The numbers below are calculated, not measured: transverse speed of sound, Poisson's ratio, density and Young's modulus for 10 crystals that contain sulfur, obtained with PET-OMAD-S in UPET.

| crystal | structure | transverse speed of sound (km/s) | Poisson's ratio | density (g/cm³) | Young's modulus (GPa) |
|---|---|---|---|---|---|
| Ca4SO3 | Pm-3m | 4.502 | 0.21 | 3.09 | 151.37 |
| BiSb3Te4S2 | Cm | 1.541 | 0.25 | 6.47 | 38.55 |
| Be2CdS3 | I-4m2 | 3.235 | 0.29 | 3.65 | 98.67 |
| Pb2SeS | C2/m | 1.711 | 0.30 | 8.06 | 61.20 |
| Cd3SnS4 | Pm-3m | 2.325 | 0.31 | 5.92 | 83.85 |
| NaLi3S2 | Pn-3m | 2.998 | 0.32 | 1.70 | 40.30 |
| ZnHgS2 | P-4m2 | 1.942 | 0.34 | 6.22 | 63.01 |
| Ga2TeS | R-3m | 1.753 | 0.36 | 5.92 | 49.65 |
| La3PbS4 | Pm-3m | 2.066 | 0.37 | 6.28 | 73.49 |
| Cd7Se2S5 | I-4m2 | 1.750 | 0.38 | 5.11 | 43.02 |

The highest density in the table belongs to Pb2SeS (8.06 g/cm³). The lowest belongs to NaLi3S2 (1.70 g/cm³). There is a general tendency for the transverse speed of sound to be lower when the density is higher, but it is a tendency, not a strict rule. La3PbS4 and Cd7Se2S5 go against the trend. The density is higher for La3PbS4 (6.28 g/cm³ versus 5.11 g/cm³), but the transverse speed of sound of La3PbS4 (2.066 km/s) is higher than that of Cd7Se2S5 (1.750 km/s).